Below are the ionisation energy, band gap and electron affinity of 9 films that contain phosphorus. Each value comes from a WC calculation carried out in GPAW 26.7.0. All structures had been relaxed with PBE before the properties were calculated with a different method.

| crystal | crystal structure | film | ionisation energy (eV) | band gap (eV) | electron affinity (eV) |
|---|---|---|---|---|---|
| AlBPN(11-20) | P3m1 | 9.5 Å | 5.08 | 1.582 | 3.50 |
| GaIn2SbP2(11-20) | P3m1 | 4.3 Å | 5.29 | 1.542 | 3.75 |
| Ga3In2P5(100) | Imm2 | 8.0 Å | 5.32 | 1.407 | 3.91 |
| GaP(10-10) | wurtzite | 13.4 Å | 5.26 | 1.307 | 3.96 |
| Al6As5P(10-10) | P31m | 6.0 Å | 5.42 | 1.034 | 4.39 |
| SrCd2P2(0001) | P-3m1 | 7.3 Å | 4.28 | 0.631 | 3.65 |
| AlGaInP3(11-20) | P3m1 | 6.0 Å | 5.51 | 0.623 | 4.89 |
| BP(110) | zinc blende | 8.0 Å | 5.52 | 0.552 | 4.97 |
| Ga5AsP4(010) | Cm | 5.9 Å | 5.37 | 0.429 | 4.94 |

Among these crystals, Ga5AsP4(010) has the smallest band gap, 0.429 eV, and AlBPN(11-20) the largest, 1.582 eV. On the whole, the electron affinity is smaller where the band gap is larger, although the rule is not strict. One exception is Ga3In2P5(100), which has a larger band gap than SrCd2P2(0001) (1.407 eV against 0.631 eV) but a larger electron affinity (3.91 eV against 3.65 eV).